## Point defects in crystals that contain oxygen: calculated change in volume per atom and distance to the site's neighbours

For 9 point defects in crystals that contain oxygen, change in volume per atom and distance to the site's neighbours were computed using PBEsol in VASP, and the results are collected below.

| crystal | crystal structure | defect | change in volume (%) | mean distance to neighbours (Å) |
|---|---|---|---|---|
| SnO2 | rutile | 12.5% Ge | 19.04 | 2.5402 |
| AlGaO3 | Cm | 16.7% P | 16.97 | 2.4655 |
| CuRhO2 | R-3m | 25% Pd | 1.30 | 2.0935 |
| TaNbO5 | Pmm2 | 5% N | 0.66 | 1.9964 |
| TaVO5 | P2_1/m | 10% N | 1.38 | 1.9958 |
| BaTiO3 | Amm2 | V-doped, cell of 30 atoms | −1.26 | 1.9628 |
| WO3 | ReO3 type | 25% Ta | 2.32 | 1.9599 |
| InCu7O4 | C2/m | 25% N | −3.82 | 1.8087 |
| NaHO | P2_1/m | 12.5% F, +0.75% biaxial strain in the (010) plane | 0.00 | 1.5248 |

The distance to the site's neighbours ranges from 1.5248 Å for NaHO with 12.5% F to 2.5402 Å for SnO2 with 12.5% Ge. A larger change in volume per atom tends to come with a larger distance to the site's neighbours in this set. Not every pair fits. WO3 with 25% Ta has 2.32 % for the change in volume per atom and TaNbO5 with 5% N has 0.66 %, but the distance to the site's neighbours of WO3 with 25% Ta (1.9599 Å) is smaller than that of TaNbO5 with 5% N (1.9964 Å).